This table gives computed change in volume per atom and distance to the site's neighbours for 7 point defects in crystals that contain tantalum. The calculations used rSCAN as implemented in VASP.

| crystal | crystal structure | defect | change in volume (%) | mean distance to neighbours (Å) |
|---|---|---|---|---|
| K2TaSbO6 | P4/mmm | 16.7% N | 2.3 | 2.023 |
| TaNbC2 | R-3m | W-doped, cell of 28 atoms | −0.6 | 2.227 |
| Ta3SiC2 | P6_3/mmc | 25% B | 1.4 | 2.255 |
| TaMoC2 | P-6m2 | 25% Nb | 0.0 | 2.272 |
| Ta2W3CN4 | P-6m2 | P-doped, cell of 40 atoms | 1.9 | 2.328 |
| TaInS2 | P-6m2 | Br-doped, cell of 36 atoms | 1.6 | 2.635 |
| TaTeF2 | P4/mmm | Sb-doped, cell of 32 atoms | −0.2 | 2.673 |

At 2.673 Å, Sb-doped TaTeF2 shows the largest distance to the site's neighbours of the set. K2TaSbO6 with 16.7% N shows the smallest, with 2.023 Å. The change in volume per atom and the distance to the site's neighbours show no clear relation in this table.